Fermi velocity and density in crystals that contain oxygen, computed values

The table lists Fermi velocity and density for 11 crystals that contain oxygen, all calculated at the rev-vdW-DF2 level with CP2K.

```
crystal,structure,mean Fermi velocity (×10⁵ m/s),density (g/cm³)
SnO2,fluorite,1.638,7.155
BaZrO2,R3m,1.940,5.209
WO2,fluorite,2.040,12.137
CdO,rock salt,2.219,7.902
NbO2,CdI2 type,2.307,5.414
NbO2,R-3m,2.710,5.817
LiTiO2,R-3m,3.597,3.978
CuSnO2,P4mm,4.338,5.529
CoPdO2,R-3m,4.844,7.853
NaInO,P4/mmm,5.569,4.938
CoPtO2,R-3m,5.814,11.399
```

At 5.814 ×10⁵ m/s, the Fermi velocity of CoPtO2 is the highest in the set, while SnO2 sits at the bottom with 1.638 ×10⁵ m/s. The Fermi velocity and the density do not follow each other in any clear way here.